## Mean nearest-neighbour distance and Debye temperature of crystals that contain silicon

Below are mean nearest-neighbour distance and Debye temperature of 7 crystals that contain silicon. We calculated them with UPET at the PET-OMat-S level. The mean atomic mass follows directly from each formula.

```
crystal,structure,mean atomic mass (u),mean nearest-neighbour distance (Å),elastic Debye temperature (K)
VSiC2,Pm,25.76,1.9206,650
Zn3Si2GeC3S3,P31m,38.10,2.0592,556
ZnSiSbAs,I2_12_12_1,72.54,2.4941,303
Pt6SiGe3,C2/m,141.65,2.5780,256
MoSi3C4,P3m1,28.53,1.9085,765
Ni3RuSi8,Pm-3m,41.82,2.3658,406
TiCoNiSi6,I4mm,37.11,2.3565,550
```

The Debye temperature and the mean nearest-neighbour distance put the crystals in opposite orders, without exception.